## Calculated band gaps of crystals that contain tellurium

We calculated the band gaps of 9 crystals that contain tellurium. The method was PBE, and the program was VASP. Before these calculations, all structures had been relaxed with PBEsol. The mean atomic mass is not a calculated result. It follows from the formula.

```
crystal	structure	band gap (eV)	mean atomic mass (u)
MgZnTe2	P-4m2	1.637	86
CdHgTeSe	R3m	0.000	130
In4Te	P-42_1c	0.000	117
ZnCdTeSe	P3m1	0.797	96
CdPbTeS	P3m1	0.698	120
Na6TeC	P-6m2	0.000	35
MgHg2TeSe2	Immm	0.000	119
Pb5Te4Se	I4/mmm	0.449	163
InTlTeSe	Ima2	0.401	131
```

For these crystals, the mean atomic mass and the band gap do not seem to be related. Compare CdPbTeS with MgHg2TeSe2. Their mean atomic mass is close, 120 u and 119 u. But the band gap is 0.698 eV for CdPbTeS and 0.000 eV for MgHg2TeSe2.

Not every crystal here may be possible to make. Calculations of this kind cannot tell, and some are known only on paper.